**Computed maximum zone-centre phonon frequency without LO shift, minimum optical phonon frequency and volume per atom across crystals that contain oxygen**

Calculated with SevenNet-l3i5 in SevenNet, the maximum zone-centre phonon frequency without LO shift, minimum optical phonon frequency and volume per atom of 9 crystals that contain oxygen are collected in the table below.

| crystal | structure | max. phonon at Γ, no LO shift (cm⁻¹) | min. optical phonon at Γ (cm⁻¹) | volume per atom (Å³) |
|---|---|---|---|---|
| Sc3Zr2N3O4 | Immm | 845.75 | −313.6 | 13.6 |
| Cs2TaNbO6 | P4/mmm | 597.24 | −304.0 | 14.4 |
| AuPbOF | P4/nmm | 339.94 | −229.0 | 16.3 |
| ZrAl2PbO6 | R32 | 739.84 | −227.9 | 10.7 |
| NaNbAl2O6 | P4mm | 879.88 | −92.1 | 13.0 |
| CdO | wurtzite | 420.93 | 58.3 | 17.1 |
| Ca6Ti2ZnCoO12 | R32 | 664.90 | 81.8 | 12.4 |
| LaScO3 | R32 | 558.80 | 100.6 | 14.6 |
| Ba2ScTiO6 | Fm-3m | 699.05 | 108.5 | 14.0 |

Of all entries, CdO reaches the largest volume per atom (17.1 Å³) and ZrAl2PbO6 the smallest (10.7 Å³). As the volume per atom increases, the maximum zone-centre phonon frequency without LO shift mostly decreases. Compare Sc3Zr2N3O4 with Ca6Ti2ZnCoO12: the volume per atom is 13.6 Å³ against 12.4 Å³, while the maximum zone-centre phonon frequency without LO shift is 845.75 cm⁻¹ against 664.90 cm⁻¹, so Sc3Zr2N3O4 has the higher maximum zone-centre phonon frequency without LO shift despite the larger volume per atom. The comparison of NaNbAl2O6 with ZrAl2PbO6 gives one more exception. Although NaNbAl2O6 has the larger volume per atom (13.0 Å³ against 10.7 Å³), its maximum zone-centre phonon frequency without LO shift is higher than that of ZrAl2PbO6 (879.88 cm⁻¹ against 739.84 cm⁻¹).

Phonon frequencies below zero in this table are imaginary frequencies and mark the structure as unstable in this form.